A computational survey of band gaps in crystals that contain chlorine

The table lists the band gaps of 9 crystals that contain chlorine, calculated at the HSE06 level with the unnamed code. All calculations were performed on structures previously relaxed at the PBEsol level. The mean atomic mass is fixed by the chemical formula and therefore does not depend on the calculations.

```
crystal	mean atomic mass (u)	band gap (eV)
La5Pb3Cl (P6_3/mcm)	150.18	0.000
Gd2I2NCl (P-4m2)	102.96	1.021
In4I2BrCl (Cm)	103.55	1.360
LaBi2ClO4 (P4/mmm)	82.04	2.171
Cs2Pb2Br3Cl3 (Pmmm)	102.63	2.199
ErBi2ClO4 (P4/mmm)	85.58	2.432
Na3LiAgBr2Cl3 (Imm2)	44.99	4.348
PbClF (P4/nmm)	87.22	4.534
Y2Cl3F3 (P-6m2)	42.64	5.697
```

Of all entries, Y2Cl3F3 shows the largest band gap, 5.697 eV, whereas the band gap of La5Pb3Cl, 0.000 eV, is the smallest. In general, the mean atomic mass is lower where the band gap is larger, although the relation is not strict. One departure from the trend concerns PbClF and LaBi2ClO4: the band gap of PbClF is larger (4.534 eV versus 2.171 eV), yet its mean atomic mass (87.22 u) is higher than that of LaBi2ClO4 (82.04 u).